### Density of states near the Fermi level and mean nearest-neighbour distance of films that contain germanium

The table below lists the density of states near the Fermi level and mean nearest-neighbour distance of 11 films that contain germanium, all calculated with PBEsol in Quantum ESPRESSO.

| crystal | crystal structure | film | DOS within 0.2 eV of the Fermi level (states/eV per atom) | mean nearest-neighbour distance (Å) |
|---|---|---|---|---|
| LaCoAgGe2(100) | I-4m2 | 6.3 Å | 0.781 | 2.54 |
| MoSiGe(110) | I4mm | 9.2 Å | 0.545 | 2.55 |
| Si2GeC(11-20) | R3m | 6.8 Å | 0.195 | 2.05 |
| La5Al3Ge5Sn2(110) | – | 8 Å, Sn at the surface | 0.478 | 2.70 |
| NiPd2RuGe2(001) | P-4m2 | 6.4 Å | 1.145 | 2.53 |
| Ni2Ge(11-20) | P6_3/mmc | 4.0 Å | 1.056 | 2.42 |
| Mn2RuGe(100) | Ama2 | 4.1 Å | 1.010 | 2.47 |
| GeSnPbC(11-20) | P3m1 | 6.1 Å | 0.518 | 2.19 |
| TiTaSiGe(11-20) | – | 7 Å, Ge at the surface | 0.806 | 2.50 |
| Ti2Pt2Si3Ge(010) | – | 11 Å, Ge at the surface | 0.725 | 2.51 |
| IrGe(010) | Pnma | 5.3 Å | 0.440 | 2.42 |

The largest mean nearest-neighbour distance in the table belongs to La5Al3Ge5Sn2(110) (2.70 Å). The smallest mean nearest-neighbour distance belongs to Si2GeC(11-20) (2.05 Å). No clear pattern connects mean nearest-neighbour distance with density of states near the Fermi level across the table. A similar mean nearest-neighbour distance does not guarantee a similar density of states near the Fermi level. For NiPd2RuGe2(001) the values are 2.53 Å and 1.145 states/eV per atom, for Ti2Pt2Si3Ge(010) they are 2.51 Å and 0.725 states/eV per atom.